# Minimum direct gap and mean nearest-neighbour distance for a set of crystals that contain bismuth

Below are calculated values of the minimum direct gap and mean nearest-neighbour distance for 7 crystals that contain bismuth. The method is LDA, and the program is GPAW. The mean atomic mass in the table was not calculated. It is taken from the formula.

```json
[
  {"crystal": "CaMg2Bi2 (P-3m1)", "minimum direct gap (eV)": 0.689, "mean nearest-neighbour distance (Å)": 2.949, "mean atomic mass (u)": 101.33},
  {"crystal": "LiBiSe2 (R-3m)", "minimum direct gap (eV)": 0.799, "mean nearest-neighbour distance (Å)": 2.797, "mean atomic mass (u)": 93.47},
  {"crystal": "Sr3BiN (Pm-3m)", "minimum direct gap (eV)": 0.163, "mean nearest-neighbour distance (Å)": 2.771, "mean atomic mass (u)": 97.17},
  {"crystal": "YNiBi (half-Heusler)", "minimum direct gap (eV)": 1.054, "mean nearest-neighbour distance (Å)": 2.735, "mean atomic mass (u)": 118.86},
  {"crystal": "Li3Bi (P6_3/mmc)", "minimum direct gap (eV)": 1.108, "mean nearest-neighbour distance (Å)": 2.697, "mean atomic mass (u)": 57.45},
  {"crystal": "ScNiBi (half-Heusler)", "minimum direct gap (eV)": 1.170, "mean nearest-neighbour distance (Å)": 2.636, "mean atomic mass (u)": 104.21},
  {"crystal": "BiBrO (P4/nmm)", "minimum direct gap (eV)": 2.225, "mean nearest-neighbour distance (Å)": 2.577, "mean atomic mass (u)": 101.63}
]
```

The mean nearest-neighbour distance is largest for CaMg2Bi2, with 2.949 Å. It is smallest for BiBrO, with 2.577 Å. The mean nearest-neighbour distance and the minimum direct gap tend to move in opposite directions. Where the mean nearest-neighbour distance is larger, the minimum direct gap is mostly smaller. CaMg2Bi2 and Sr3BiN go against this tendency. The mean nearest-neighbour distance of CaMg2Bi2 is larger, 2.949 Å against 2.771 Å. Yet its minimum direct gap is larger, 0.689 eV against 0.163 eV.